Data on bulk modulus, elastic constant C13 and density for crystals of space group P-3m1

For 12 crystals of space group P-3m1, the bulk modulus, elastic constant C13 and density were calculated with PET-MAD-S 1.6 using UPET and are given below.

| crystal | bulk modulus (GPa) | C13 (GPa) | density (g/cm³) |
|---|---|---|---|
| Cs2NaI3 | 11.20 | 9.8 | 3.832 |
| SrMg2Bi2 | 33.64 | 17.4 | 5.677 |
| SiGe | 76.91 | 30.3 | 3.904 |
| Si2Sn | 65.19 | 34.1 | 3.904 |
| MgPb2S3 | 61.83 | 46.5 | 6.276 |
| InAu3Bi4 | 62.97 | 51.2 | 11.798 |
| Nb4CN3 | 267.11 | 87.3 | 8.133 |
| Y2AlN3 | 177.03 | 89.8 | 5.458 |
| TiAlWC | 156.23 | 106.2 | 8.274 |
| Si2C | 132.53 | 110.8 | 2.878 |
| W2MoO9 | 212.51 | 169.9 | 6.158 |
| Re2MoO9 | 234.10 | 188.7 | 6.379 |

A higher bulk modulus mostly goes with a higher elastic constant C13. Nb4CN3 departs from this trend: its bulk modulus of 267.11 GPa exceeds the 132.53 GPa of Si2C, yet its elastic constant C13 of 87.3 GPa is lower than the 110.8 GPa of Si2C.

A further exception is SiGe: its bulk modulus is higher than that of MgPb2S3 (76.91 GPa against 61.83 GPa), yet its elastic constant C13 is lower (30.3 GPa against 46.5 GPa). For the 3 crystals that contain carbon, the bulk modulus averages 185.29 GPa, compared with 103.93 GPa for the rest. With 267.11 GPa, Nb4CN3 shows the highest bulk modulus. Cs2NaI3 shows the lowest, with 11.20 GPa.